# Calculated elastic constant C12 and maximum zone-centre phonon frequency without LO shift of crystals of three elements

Using VASP, we computed the elastic constant C12 and maximum zone-centre phonon frequency without LO shift of 9 crystals of three elements at the PBEsol level. The results are listed in the table.

| crystal | structure | C12 (GPa) | max. phonon at Γ, no LO shift (cm⁻¹) |
|---|---|---|---|
| SrMgSe2 | R-3m | 35.28 | 253 |
| K4BrCl3 | R-3m | 9.81 | 188 |
| Ga3Sb2As | I-4m2 | 23.66 | 238 |
| Cs2PtGe2 | P-3m1 | 14.72 | 395 |
| InAuPd2 | P4/mmm | 128.83 | 187 |
| Mg2AsI | R3m | 31.64 | 344 |
| MgCdS2 | I-42d | 52.88 | 349 |
| Co2AgW | P4/mmm | 149.93 | 269 |
| MgSiS3 | R-3 | 65.96 | 462 |

The elastic constant C12 does not follow the maximum zone-centre phonon frequency without LO shift in any clear way across the table. Values of the elastic constant C12 span the interval between 9.81 GPa, found for K4BrCl3, and 149.93 GPa, found for Co2AgW. The maximum zone-centre phonon frequency without LO shift of K4BrCl3 (188 cm⁻¹) is close to that of InAuPd2 (187 cm⁻¹), while the elastic constant C12 of K4BrCl3 (9.81 GPa) departs clearly from that of InAuPd2 (128.83 GPa).